### Point defects in crystals that contain germanium: outward shift of the neighbours, maximum shift of a host atom and defect formation energy

All 8 point defects in crystals that contain germanium in the table were run with PET-MAD-S 1.6 in UPET 0.3.1, and the columns give outward shift of the neighbours, maximum shift of a host atom and defect formation energy.

```
crystal  crystal structure                                                                defect  mean outward shift of neighbours (Å)  max. shift of a host atom (Å)  defect formation energy (eV)
Ge5Sn3                P3m1                  Sn vacancy (next to 3 Ge and 1 Sn), cell of 31 atoms                                 -0.70                          2.308                           0.7
Ge7Sn                 P3m1  Sn vacancy, +3% biaxial strain in the (0001) plane, cell of 31 atoms                                 -0.34                          0.352                           3.1
Mg2Ge         antifluorite                                   Mg-on-Ge antisite, cell of 24 atoms                                  0.08                          0.081                           4.0
SiGe5                 Imm2                           Ge vacancy (next to 4 Ge), cell of 29 atoms                                 -0.36                          0.403                           2.7
ZnGeSb2              I-42d                                          Sb vacancy, cell of 31 atoms                                 -0.03                          0.475                           1.9
Si4GeC3                 Pm                                   Si-on-Ge antisite, cell of 32 atoms                                 -0.02                          0.031                          -0.3
WSiGe                   Cm                   W vacancy (next to 8 Ge and 2 Si), cell of 35 atoms                                 -0.04                          0.135                           2.0
GePb           zinc blende                                   Pb-on-Ge antisite, cell of 32 atoms                                  0.19                          0.192                           0.4
```

Mostly, the crystals with a larger outward shift of the neighbours show a smaller maximum shift of a host atom. The Sb vacancy in ZnGeSb2 goes against this: its outward shift of the neighbours is larger than that of the Sn vacancy in Ge7Sn (-0.03 Å against -0.34 Å), yet its maximum shift of a host atom is larger, 0.475 Å against 0.352 Å. The Sn vacancy in Ge5Sn3 has the largest maximum shift of a host atom here (2.308 Å), and the Si-on-Ge antisite in Si4GeC3 the smallest (0.031 Å).